**Table of bulk modulus, maximum zone-centre phonon frequency without LO shift, Young's modulus and minimum optical phonon frequency for crystals that contain manganese**

The bulk modulus, maximum zone-centre phonon frequency without LO shift, Young's modulus and minimum optical phonon frequency of 13 crystals that contain manganese follow. They were calculated with MACE, using MACE-MPA-0.

| crystal | bulk modulus (GPa) | max. phonon at Γ, no LO shift (cm⁻¹) | Young's modulus (GPa) | min. optical phonon at Γ (cm⁻¹) |
|---|---|---|---|---|
| Mn4TeSe3 (Pmm2) | 49 | 174.10 | 62.7 | 56 |
| La2MnAl8 (P4/mmm) | 72 | 304.37 | 133.3 | 91 |
| Mn2FeSn (Ama2) | 82 | 213.64 | 118.3 | 80 |
| SrMn2O4 (Fddd) | 84 | 591.54 | 94.3 | -71 |
| MnFeBi2O6 (R-3) | 105 | 528.23 | 119.6 | 101 |
| MnCo3Si3Pb (R3) | 114 | 359.79 | 141.2 | 103 |
| MnFe3 (P2/m) | 117 | 227.01 | 197.4 | 114 |
| Mn6InGeC2 (P4/mmm) | 134 | 587.01 | 194.3 | 99 |
| MnCo2Pd5 (Pm) | 154 | 233.38 | 153.5 | 66 |
| NbMnAlCo (F-43m) | 176 | 321.83 | 242.5 | 211 |
| MnNi4Pd2Pt (Pmmm) | 183 | 232.64 | 209.5 | 96 |
| MnCrO4 (Cmmm) | 206 | 637.55 | 234.7 | 103 |
| Mn4AlGaB4 (Cmmm) | 211 | 815.35 | 319.1 | 124 |

The bulk modulus and the Young's modulus tend to rise together. A higher bulk modulus usually comes with a higher Young's modulus. An exception: SrMn2O4 has a higher bulk modulus than La2MnAl8 (84 GPa against 72 GPa). Its Young's modulus is lower all the same (94.3 GPa against 133.3 GPa). The Young's modulus ranges from 62.7 GPa for Mn4TeSe3 to 319.1 GPa for Mn4AlGaB4. Crystals that contain aluminium: 3 entries, mean Young's modulus 231.6 GPa. All others: mean Young's modulus 152.6 GPa. In this table a negative frequency stands for an imaginary one. An imaginary frequency means the structure is not stable in this form. Whether each crystal can be made remains open. Some appear only on paper.